**Results for point defects in crystals that contain cadmium: maximum gap near the Fermi level, defect formation energy and maximum shift of a host atom**

The table lists the maximum gap near the Fermi level, defect formation energy and maximum shift of a host atom of 10 point defects in crystals that contain cadmium. All values were calculated with r2SCAN in VASP 6.6.1.

```
crystal     crystal structure                                               defect  max. gap near the Fermi level (eV)  defect formation energy (eV)  max. shift of a host atom (Å)
MgCd4Te4Se                 Cm                    Kr interstitial, cell of 31 atoms                               1.240                           2.8                          1.687
CdH2O2                      –                   O vacancy, sheet, cell of 34 atoms                               3.074                           3.3                          1.219
CdO                  wurtzite                         Cd vacancy, cell of 35 atoms                               0.250                           3.1                          0.813
ZnCdO2                   P3m1  O vacancy (next to 1 Cd and 3 Zn), cell of 31 atoms                               0.893                           3.7                          0.468
CdAs2                  I4_122                  Cd-on-As antisite, cell of 24 atoms                               0.438                           2.4                          0.346
Cd2HgTe2Se               P3m1                  Hg-on-Se antisite, cell of 24 atoms                               0.314                           3.0                          0.326
CdZnS2                  P-4m2                  Cd-on-Zn antisite, cell of 32 atoms                               1.913                           0.4                          0.173
CdS                  wurtzite                    Cd interstitial, cell of 37 atoms                               0.949                           2.6                          0.154
CdPb3Se3S                 R3m                  Pb-on-Cd antisite, cell of 32 atoms                               0.552                           0.1                          0.128
CdSe2                    Pa-3                         Cd vacancy, cell of 23 atoms                               1.011                           1.1                          0.069
```

In this table, the maximum gap near the Fermi level does not follow the maximum shift of a host atom in any clear way. The largest maximum gap near the Fermi level in the table belongs to the O vacancy in CdH2O2, with 3.074 eV. The smallest belongs to the Cd vacancy in CdO, with 0.250 eV. The energies are for neutral defects. The pure elements serve as the source and sink of exchanged atoms.